Computed interlayer binding energy and layer spacing for sheets that contain antimony

The table that follows gathers 7 sheets that contain antimony together with their interlayer binding energy and layer spacing. The values are not measured but calculated, with r2SCAN+D3(BJ) as implemented in VASP.

| crystal | form | binding energy of the two layers (J/m²) | layer spacing (Å) |
|---|---|---|---|
| BiSbTeSe2 | parallel, Se over Se | 0.183 | 10.89 |
| Sb2TeSe2 | parallel, Se over Se | 0.189 | 10.79 |
| BiSbTe2S | parallel, Te over Sb | 0.295 | 10.26 |
| ScSbTe3 | parallel, Te over Sb | 0.296 | 10.43 |
| BiSbTe2Se | turned 180°, Te over Sb | 0.307 | 10.32 |
| BiSbSe3 | turned 180°, Se over Sb | 0.310 | 9.81 |
| GaSb | parallel, Sb over Ga | 0.413 | 9.33 |

By and large, interlayer binding energy and layer spacing run against each other in this table. A counterexample: ScSbTe3 (interlayer binding energy 0.296 J/m², layer spacing 10.43 Å) and BiSbTe2S (interlayer binding energy 0.295 J/m², layer spacing 10.26 Å). The interlayer binding energy of ScSbTe3 is higher, yet its layer spacing is larger.